### Mean nearest-neighbour distance, maximum zone-centre phonon frequency without LO shift and Poisson's ratio for crystals of space group P4/mmm that contain sulfur, as calculated

We list below the mean nearest-neighbour distance, maximum zone-centre phonon frequency without LO shift and Poisson's ratio of 14 crystals of space group P4/mmm that contain sulfur. None of these numbers is measured: all come from PBEsol calculations run in VASP.

\begin{tabular}{lrrr}
\hline
crystal & mean nearest-neighbour distance (Å) & max. phonon at Γ, no LO shift (cm⁻¹) & Poisson's ratio \\
\hline
GeSnS2 & 2.7792 & 170 & 0.25 \\
Pb4TeSe2S & 2.9983 & 183 & 0.27 \\
Pb2SeS & 3.0038 & 102 & 0.27 \\
KCu4S3 & 2.4236 & 297 & 0.32 \\
LaSc2S4Cl & 2.5281 & 338 & 0.38 \\
HgPbS2 & 2.8321 & 195 & 0.33 \\
Cd3SnS4 & 2.6882 & 257 & 0.30 \\
Ge4Se3S & 2.7201 & 193 & 0.20 \\
Hg4TeSe2S & 2.7258 & 215 & 0.36 \\
Cd2SeS & 2.7615 & 202 & 0.31 \\
CdSnS2 & 2.7783 & 199 & 0.31 \\
RbCu4S3 & 2.4352 & 296 & 0.31 \\
CdPtS2 & 2.5782 & 297 & 0.35 \\
TlCu4S3 & 2.4219 & 293 & 0.36 \\
\hline
\end{tabular}

The Poisson's ratio is highest for LaSc2S4Cl, at 0.38, and lowest for Ge4Se3S, at 0.20. There is a tendency for the maximum zone-centre phonon frequency without LO shift and the Poisson's ratio to rise together: crystals with a higher maximum zone-centre phonon frequency without LO shift usually have a higher Poisson's ratio. Cd3SnS4 and HgPbS2 go against the tendency. Although the maximum zone-centre phonon frequency without LO shift of Cd3SnS4 is higher (257 cm⁻¹ versus 195 cm⁻¹), its Poisson's ratio is lower than that of HgPbS2 (0.30 versus 0.33). HgPbS2 and Ge4Se3S have nearly the same maximum zone-centre phonon frequency without LO shift, 195 cm⁻¹ and 193 cm⁻¹, but clearly different Poisson's ratios: 0.33 and 0.20.